**Values of formation energy and shear modulus for a set of crystals of four elements**

This table lists the formation energy and shear modulus of 15 crystals of four elements. All values were calculated with PET-MAD-S 1.6 in UPET 0.3.1.

```
crystal      structure  formation energy (eV/atom)  shear modulus (GPa)
HfTiMo2S8         C2/m                       −1.13                36.39
Zn2CdHgS4           Cm                       −0.74                20.75
Cs4Sn3PbI12      Im-3m                       −1.23                 7.71
YSc2Al2N5         R-3m                       −1.75               139.71
CaCdAsI           Pmm2                       −0.91                 5.49
Ta2NbCN2         P-6m2                       −1.07               180.96
Al5SbAs3P3          Cm                       −0.45                39.81
TiRuCN              Cm                       −0.51               105.46
AlIn4As3N2          C2                       −0.30                40.47
Zr2HfNb2N5          Cm                       −1.65               113.69
ZrTi3Si3Ge          Pm                       −0.78                82.63
Cd2Sn2Te3S        Pmmm                       −0.38                25.85
Sc3GaIn2N6          Cm                       −1.10                39.43
Ti2Al2CN          Imm2                       −0.68               109.04
Hf2Te2H3F         Fmmm                       −0.76                26.81
```

Now compare shear modulus and formation energy. In this table there is no clear relation between them. For AlIn4As3N2 the formation energy is −0.30 eV/atom. No crystal in the table goes above that. For YSc2Al2N5 it is −1.75 eV/atom, and none goes below. Split the table in two. The 3 crystals that contain arsenic have a mean formation energy of −0.55 eV/atom. The others have a mean of −0.98 eV/atom. Compare Al5SbAs3P3 and Sc3GaIn2N6. Their shear modulus is nearly the same: 39.81 GPa and 39.43 GPa. Their formation energy is clearly not: −0.45 eV/atom and −1.10 eV/atom.